**Table of minimum direct gaps, crystals of four elements**

The table below lists the minimum direct gaps of 11 crystals of four elements, calculated with PBE in ABINIT. Structural relaxation was carried out separately, with PBEsol, before the present calculations. Unlike the other columns, the mean atomic mass is not obtained from the calculations but from the composition.

| crystal | structure | mean atomic mass (u) | minimum direct gap (eV) |
|---|---|---|---|
| Ca2ScNbO6 | P4/mmm | 31.4 | 1.5 |
| ScGa2BN4 | Cm | 31.4 | 2.2 |
| CaTi2SnO6 | Fm-3m | 35.1 | 1.6 |
| B4SbAsP2 | Cm | 37.7 | 1.0 |
| ScGa2InO6 | P-3m1 | 39.5 | 2.4 |
| Sc2AlIn2N5 | Imm2 | 41.7 | 1.6 |
| Sc2GaIn2N5 | Imm2 | 45.9 | 1.2 |
| Ba2CaMoO6 | I4/m | 50.7 | 2.3 |
| Cs4HfGeCl12 | R-3m | 67.1 | 2.6 |
| Cs4HfSnCl12 | R-3m | 69.7 | 3.0 |
| BaCaI2F2 | R3m | 78.2 | 3.6 |

On the whole, the minimum direct gap is larger where the mean atomic mass is higher, though the tendency is not strict. The tendency does not hold for Sc2GaIn2N5 and ScGa2BN4. Although the mean atomic mass of Sc2GaIn2N5 is higher (45.9 u, compared with 31.4 u), its minimum direct gap of 1.2 eV is smaller than the 2.2 eV of ScGa2BN4. The largest minimum direct gap in the table belongs to BaCaI2F2, at 3.6 eV. The smallest belongs to B4SbAsP2, at 1.0 eV.